**Films with (100) faces compared by density of states near the Fermi level, mean nearest-neighbour distance, work function and surface energy**

Below you will find 8 films with (100) faces, each with its density of states near the Fermi level, mean nearest-neighbour distance, work function and surface energy. These numbers were calculated, not measured: the method is r2SCAN, and the program is the unnamed code.

```
crystal	crystal structure	film	DOS within 0.2 eV of the Fermi level (states/eV per atom)	mean nearest-neighbour distance (Å)	work function (eV)	surface energy (J/m²)
BaPdSiGe2(100)	I4mm	4.5 Å	0.57	2.65	3.53	0.7
Al4Cu3(100)	C2/m	13.1 Å	0.32	2.57	4.38	1.1
ZrTiSi2Ge2(100)	C2	10.9 Å	0.45	2.57	4.02	1.5
LaCu2Si2(100)	I4/mmm	8.3 Å	0.45	2.51	3.86	1.5
ZrAl3(100)	I4/mmm	10.0 Å	0.37	2.82	4.34	1.8
TiAl2(100)	Cmmm	7.9 Å	0.67	2.74	4.24	1.9
ThRu2Ge2(100)	I4/mmm	8.5 Å	0.64	2.55	4.23	1.9
TaW(100)	Cmmm	9.6 Å	1.13	2.70	3.96	3.7
```

Of all the crystals in the table, TaW(100) has the highest surface energy, 3.7 J/m², and BaPdSiGe2(100) has the lowest, 0.7 J/m². There is a tendency here: a higher density of states near the Fermi level usually goes along with a higher surface energy. BaPdSiGe2(100) and ZrAl3(100) go against this. With 0.57 states/eV per atom, BaPdSiGe2(100) has the higher density of states near the Fermi level (for ZrAl3(100) it is 0.37 states/eV per atom), but the surface energy of BaPdSiGe2(100), 0.7 J/m², is lower than that of ZrAl3(100), 1.8 J/m².